# Elastic constant C12, mean nearest-neighbour distance, Debye temperature and shear modulus in a set of crystals of space group F-43m that contain oxygen

The elastic constant C12, mean nearest-neighbour distance, Debye temperature and shear modulus shown for the following 9 crystals of space group F-43m that contain oxygen were obtained by calculation, with SevenNet-0 as the method and SevenNet 0.13.0 as the code.

| crystal | C12 (GPa) | mean nearest-neighbour distance (Å) | elastic Debye temperature (K) | shear modulus (GPa) |
|---|---|---|---|---|
| TiSiO4 | 106.9 | 1.66 | 445 | 24 |
| ZnIn4CdO8 | 110.2 | 2.16 | 355 | 42 |
| ZnIn4HgO8 | 106.8 | 2.16 | 328 | 40 |
| MgZnIn4O8 | 106.1 | 2.10 | 399 | 48 |
| MgZnGa4O8 | 136.2 | 2.00 | 517 | 64 |
| SnSiO4 | 93.7 | 1.67 | 362 | 24 |
| CaLaTiAlO6 | 122.0 | 2.06 | 651 | 100 |
| ZrSiO4 | 98.5 | 1.69 | 354 | 19 |
| MgZnAl4O8 | 144.4 | 1.94 | 736 | 89 |

The shear modulus ranges from 19 GPa for ZrSiO4 to 100 GPa for CaLaTiAlO6. Crystals with a higher shear modulus tend to have a higher elastic constant C12 as well.

One exception is MgZnIn4O8. Its shear modulus of 48 GPa is higher than the 24 GPa of TiSiO4, but its elastic constant C12, 106.1 GPa, is lower than that of TiSiO4, 106.9 GPa. Along the group series MgZnAl4O8 89 GPa, MgZnGa4O8 64 GPa, MgZnIn4O8 48 GPa, the shear modulus decreases without a break.